The values in the table come from PET-OMAD-S calculations in UPET 0.3.1 and give the distance to the site's neighbours and change in volume per atom of 9 point defects in crystals that contain gallium.

| crystal | crystal structure | defect | mean distance to neighbours (Å) | change in volume (%) |
|---|---|---|---|---|
| Ga2AsP | Cm | 8.33% Sn | 2.5469 | 2.084 |
| GaMo2C | P6_3/mmc | 25% Sn, +1.2% biaxial strain in the (0001) plane | 2.9964 | 1.802 |
| GaAlP2 | P-4m2 | Hg-doped, cell of 32 atoms | 2.4969 | 1.184 |
| AlGa2P3 | Imm2 | 16.7% S | 2.4343 | 0.539 |
| GaIn3AsP3 | Pmm2 | 8.33% Cd | 2.5416 | −0.176 |
| GaSb | wurtzite | Zn-doped, cell of 36 atoms | 2.6007 | −0.276 |
| Ga3SbAs2 | P3m1 | Si-doped, cell of 24 atoms | 2.3989 | −0.539 |
| Ga5AsP4 | Imm2 | 20% Si | 2.2809 | −1.508 |
| Ga4P3N | Cm | 8.33% C | 2.0122 | −3.175 |

The distance to the site's neighbours is largest for GaMo2C with 25% Sn, at 2.9964 Å, and smallest for Ga4P3N with 8.33% C, at 2.0122 Å. On the whole, the distance to the site's neighbours rises with the change in volume per atom, with some exceptions. An exception is Hg-doped GaAlP2: its change in volume per atom of 1.184 % is larger than that of Zn-doped GaSb (−0.276 %), while its distance to the site's neighbours of 2.4969 Å is smaller than that of Zn-doped GaSb (2.6007 Å).